### Computed density, mean nearest-neighbour distance and formation energy for a set of crystals that contain aluminium

In this example, 8 crystals that contain aluminium are compared. Their density, mean nearest-neighbour distance and formation energy were calculated with SevenNet-l3i5, using SevenNet.

```
crystal	density (g/cm³)	mean nearest-neighbour distance (Å)	formation energy (eV/atom)
Zr10AlCd6Sn (P-31m)	7.272	2.9434	-0.14
Al2Ga (C2/m)	3.978	2.8263	0.02
NbAlW2 (Heusler)	12.411	2.7670	-0.01
Zr3Al3Ag2Pd (P-62m)	6.717	2.7023	-0.48
Al8NiCuMo2 (P4/mmm)	4.189	2.5512	-0.24
YSc3AlInN6 (Pmm2)	5.189	2.2309	-1.29
ScAlIn2N4 (Cm)	5.241	2.0134	-0.69
AlInCu2O4 (C2/m)	5.673	1.9089	-1.56
```

When the crystals are compared in pairs, the one with the higher formation energy usually also has the larger mean nearest-neighbour distance. The trend does not hold everywhere. Compared with Zr10AlCd6Sn, Al2Ga has a higher formation energy (0.02 eV/atom against -0.14 eV/atom), but its mean nearest-neighbour distance is smaller (2.8263 Å against 2.9434 Å). The smallest mean nearest-neighbour distance in this set, 1.9089 Å, belongs to AlInCu2O4, and the largest mean nearest-neighbour distance, 2.9434 Å, belongs to Zr10AlCd6Sn.